### Work function and surface energy of films with (100) faces that contain silver

So what we're looking at is work function and surface energy for 9 films with (100) faces that contain silver, all calculated with r2SCAN in GPAW 26.7.0.

```
crystal          crystal structure    film  work function (eV)  surface energy (J/m²)
AlAg8(100)                  I4/mmm  17.1 Å                 4.1                  1.048
CuAg2Sn(100)                  Pmmn   9.2 Å                 4.5                  0.730
Ti2Ag2SiGe(100)             Pmn2_1   7.6 Å                 4.3                  1.657
Ag3Sn(100)                    Pmmn   7.2 Å                 4.4                  0.715
Al5Ag(100)                    C2/m   7.0 Å                 4.0                  0.888
Ag2PdSn(100)                  Pmmn   9.4 Å                 4.6                  0.821
AlAg3(100)                    Pmmn   9.2 Å                 4.6                  0.949
NiCu2Ag(100)                 I-4m2   3.7 Å                 4.6                  1.477
AlCuAg(100)                   I4mm   7.8 Å                 4.1                  1.418
```

The 4 crystals that contain aluminium have a mean work function of 4.2 eV, and the rest have one of 4.5 eV. Work function and surface energy don't seem to be connected in any clear way for these crystals.